**Outward shift of the neighbours, maximum shift of a host atom and defect formation energy for silicon vacancies**

The outward shift of the neighbours, maximum shift of a host atom and defect formation energy given below for 10 silicon vacancies were obtained from LDA calculations performed with CP2K.

```
crystal	crystal structure	defect	mean outward shift of neighbours (Å)	max. shift of a host atom (Å)	defect formation energy (eV)
Si3Ge	Pmn2_1	Si vacancy (next to 1 Ge and 3 Si), cell of 31 atoms	-0.16	0.23	3.6
Si7Ge3	C2	Si vacancy (site 3 of 4), cell of 39 atoms	-0.29	0.35	3.4
Si11Ge3	R3m	Si vacancy (site 5 of 11), cell of 41 atoms	-0.54	1.96	3.3
Si2Ge	C2/m	Si vacancy (next to 2 Ge and 2 Si), −3% biaxial strain in the (001) plane, cell of 35 atoms	-0.32	0.56	2.8
Si4Ge3Sn	P3m1	Si vacancy (next to 4 Si), cell of 31 atoms	-0.55	1.88	2.6
Si5Ge3	P3m1	Si vacancy (site 5 of 5), cell of 31 atoms	-0.57	1.99	2.6
Si2Ge3Sn	P3m1	Si vacancy (site 2 of 4), cell of 47 atoms	-0.55	2.01	2.5
Si14GeSn	Cm	Si vacancy (site 5 of 10), cell of 31 atoms	-0.36	1.12	2.1
CoNi3Si8	Pm-3m	Si vacancy, cell of 23 atoms	0.04	0.08	1.8
SiGe7	R3	Si vacancy, cell of 31 atoms	-0.37	1.11	1.0
```

The Si vacancy in Si3Ge shows the highest defect formation energy of all entries, 3.6 eV. At the other end of the range lies the Si vacancy in SiGe7, with 1.0 eV. Within this set, the outward shift of the neighbours shows no systematic dependence on the defect formation energy. Only neutral defects were treated, with the pure elements taken as the source and sink of exchanged atoms.